**Summary of shear modulus and longitudinal speed of sound for crystals of three elements**

This memo reports the shear modulus and longitudinal speed of sound of 8 crystals of three elements. All values were calculated with PBEsol+D3(BJ) using GPAW.

| crystal | shear modulus (GPa) | longitudinal speed of sound (km/s) |
|---|---|---|
| TlCuS2 (P-4m2) | 21.2 | 3.97 |
| Al3AsP2 (P3m1) | 43.4 | 7.04 |
| Sr4TeS3 (Pm-3m) | 32.2 | 4.72 |
| CsSnAs (P6_3mc) | 18.2 | 3.18 |
| GaBP2 (P3m1) | 78.7 | 7.60 |
| B2AsP (P-4m2) | 148.1 | 9.13 |
| Al2AsP (Pmn2_1) | 42.4 | 6.69 |
| NaCdF3 (cubic perovskite) | 18.5 | 4.83 |

The highest longitudinal speed of sound in the table belongs to B2AsP (9.13 km/s). The lowest belongs to CsSnAs (3.18 km/s). A tendency is apparent: where the longitudinal speed of sound is higher, the shear modulus is usually higher as well. This does not hold for NaCdF3 and TlCuS2. The longitudinal speed of sound is 4.83 km/s for NaCdF3 and 3.97 km/s for TlCuS2, whereas the shear modulus is 18.5 GPa for NaCdF3 and 21.2 GPa for TlCuS2, so that the shear modulus of NaCdF3 is lower. Averaged over the 4 crystals that contain phosphorus, the longitudinal speed of sound is 7.62 km/s. For the others, the average is 4.17 km/s.